For 7 crystals of space group P-62m that contain nitrogen, the following table gives the density of states near the Fermi level, mean nearest-neighbour distance and lattice parameter c as calculated with PBE in VASP 6.6.1.

```
crystal,DOS within 0.2 eV of the Fermi level (states/eV per atom),mean nearest-neighbour distance (Å),c (Å)
ZrTa2N3,0.2,2.156,2.957
TaN,0.1,2.094,2.922
NbN,0.1,2.089,2.916
Ta2RuN3,0.4,2.074,2.900
Ta2MoN3,0.6,2.070,2.911
Ta2WN3,0.5,2.066,2.914
MoN,0.9,2.038,2.851
```

The density of states near the Fermi level and the mean nearest-neighbour distance mostly pull in opposite directions here: a higher density of states near the Fermi level usually comes with a smaller mean nearest-neighbour distance. Not every crystal fits, though. ZrTa2N3 has a higher density of states near the Fermi level than NbN (0.2 states/eV per atom against 0.1 states/eV per atom), yet a larger mean nearest-neighbour distance (2.156 Å against 2.089 Å).